### Films with (110) faces: electron affinity, mean nearest-neighbour distance and ionisation energy

The table lists the electron affinity, mean nearest-neighbour distance and ionisation energy of 8 films with (110) faces, calculated with PBEsol in GPAW.

```
crystal         crystal structure                    film  electron affinity (eV)  mean nearest-neighbour distance (Å)  ionisation energy (eV)
SrO(110)                rock salt                   3.6 Å                   1.314                                 2.29                   3.249
BaS(110)                rock salt                  11.4 Å                   2.195                                 3.07                   3.733
Mg2ZnSnO4(110)                  –  8 Å, Sn at the surface                   2.814                                 2.10                   4.652
Hg2TeSe(110)                    –  9 Å, Te at the surface                   4.328                                 2.64                   4.810
Cs3I2Br(110)               P4/mmm                  12.5 Å                   1.438                                 3.73                   5.077
LiAsSe2(110)                 C2/m                  10.8 Å                   4.612                                 2.46                   5.102
CuTe2I(110)                P2_1/c                   8.0 Å                   5.033                                 2.52                   5.128
InCuSe2(110)                I-42d                   4.1 Å                   4.023                                 2.43                   5.346
```

Electron affinity and ionisation energy are positively correlated in this set: crystals whose electron affinity is larger mostly have a higher ionisation energy. This does not apply to every pair. Mg2ZnSnO4(110) has a larger electron affinity than Cs3I2Br(110) (2.814 eV and 1.438 eV) and nevertheless a lower ionisation energy (4.652 eV and 5.077 eV).